What follows is a table of 15 crystals of three elements together with their shear modulus and mean nearest-neighbour distance, each value calculated with PBEsol in VASP 6.6.1.

| crystal | shear modulus (GPa) | mean nearest-neighbour distance (Å) |
|---|---|---|
| Rb2SnBr6 (Fm-3m) | 6.6 | 2.87 |
| RbK3Cl4 (Pm-3m) | 9.4 | 3.17 |
| Na2IF (P4/mmm) | 11.4 | 2.90 |
| Cs3NaF4 (Pm-3m) | 12.1 | 2.90 |
| Cd3HgTe4 (P-4m2) | 14.1 | 2.81 |
| Mg6Se5S (P-62m) | 36.8 | 2.67 |
| Mg3TeSe2 (P-3m1) | 39.5 | 2.78 |
| Ba2CuO3 (Immm) | 41.3 | 2.19 |
| ScAuO2 (P6_3/mmc) | 43.5 | 2.05 |
| LaEuO3 (P3m1) | 44.4 | 2.37 |
| Ni4Si3Ge (R3) | 47.6 | 2.36 |
| ZnSnN2 (R3m) | 60.0 | 2.04 |
| HfPdGe (half-Heusler) | 60.0 | 2.62 |
| WMoO6 (P2_1/m) | 88.9 | 1.82 |
| Al3Rh2Ru (P4/mmm) | 123.0 | 2.56 |

- Of the crystals in the table, RbK3Cl4 has the largest mean nearest-neighbour distance, at 3.17 Å, and WMoO6 the smallest mean nearest-neighbour distance, at 1.82 Å.
- For most pairs of crystals in the table, the one whose mean nearest-neighbour distance is larger has the lower shear modulus.
- Not every pair fits the tendency. The mean nearest-neighbour distance of HfPdGe (2.62 Å) is larger than that of Ba2CuO3 (2.19 Å), but the shear modulus of HfPdGe, 60.0 GPa, is higher than the 41.3 GPa found for Ba2CuO3.
- The tendency is broken by Al3Rh2Ru and ScAuO2 as well, since Al3Rh2Ru has the larger mean nearest-neighbour distance (2.56 Å against 2.05 Å) while its shear modulus, 123.0 GPa, is higher than the 43.5 GPa of ScAuO2.